**Maximum zone-centre phonon frequency without LO shift and formation energy computed for crystals of three elements**

The maximum zone-centre phonon frequency without LO shift and formation energy given here for 15 crystals of three elements are results of MACE-MPA-0+D3(BJ) calculations carried out with MACE.

```
crystal,"max. phonon at Γ, no LO shift (cm⁻¹)",formation energy (eV/atom)
MgHg4Te5 (Imm2),237.1,-0.23
Cd4HgTe5 (Cm),148.4,-0.30
Cu3AgO2 (Cmce),617.8,-0.35
Mo3Te2S4 (Cm),419.4,-0.71
Na3AgO2 (R-3m),485.1,-0.95
AlGaS3 (C2/m),386.6,-0.97
CdSn3O4 (P4mm),483.4,-1.32
Zr2Hf3S10 (P-3m1),330.8,-1.67
MgZn5O6 (Cm),565.6,-1.79
Al2Ge4O11 (P-1),1026.3,-2.21
AlInO3 (Cm),767.7,-2.37
Y4S5O (Cm),501.6,-2.42
ScGaO3 (Cm),728.7,-2.84
SrZrO3 (cubic perovskite),572.4,-3.43
Sc3TaO7 (C222_1),935.4,-3.49
```

- Al2Ge4O11 has the highest maximum zone-centre phonon frequency without LO shift of the table, 1026.3 cm⁻¹, and Cd4HgTe5 the lowest, 148.4 cm⁻¹.
- The maximum zone-centre phonon frequency without LO shift mostly decreases as the formation energy increases.
- An exception is Cu3AgO2: its formation energy is higher than that of Zr2Hf3S10 (−0.35 eV/atom against −1.67 eV/atom), yet its maximum zone-centre phonon frequency without LO shift is higher (617.8 cm⁻¹ against 330.8 cm⁻¹).
- The mean maximum zone-centre phonon frequency without LO shift is 668.4 cm⁻¹ for the 10 crystals that contain oxygen and 304.5 cm⁻¹ for all others in the table.